Calculated densities of states near the Fermi level, crystals that contain niobium

For 7 crystals that contain niobium, the densities of states near the Fermi level were calculated with LDA in PySCF 2.15.1 and collected in the table below. The crystal structures had been relaxed with r2SCAN before these calculations. No calculation was needed for the mean atomic mass, which followed from the formula.

| crystal | structure | mean atomic mass (u) | DOS within 0.2 eV of the Fermi level (states/eV per atom) |
|---|---|---|---|
| NbAlRu2 | P4/mmm | 81 | 0.32 |
| Ta2NbSi6 | C222 | 69 | 0.35 |
| NbPt2Mo | Pmm2 | 145 | 0.52 |
| TaNb4Ru5 | P2/m | 106 | 0.67 |
| Li2NbSe2 | P-4m2 | 53 | 0.74 |
| Nb2PtW | Amm2 | 141 | 1.00 |
| Nb3AlAgMo3 | Pmm2 | 88 | 1.09 |

The table showed no evident trend linking the mean atomic mass to the density of states near the Fermi level. The density of states near the Fermi level ranged from 0.32 states/eV per atom for NbAlRu2 to 1.09 states/eV per atom for Nb3AlAgMo3.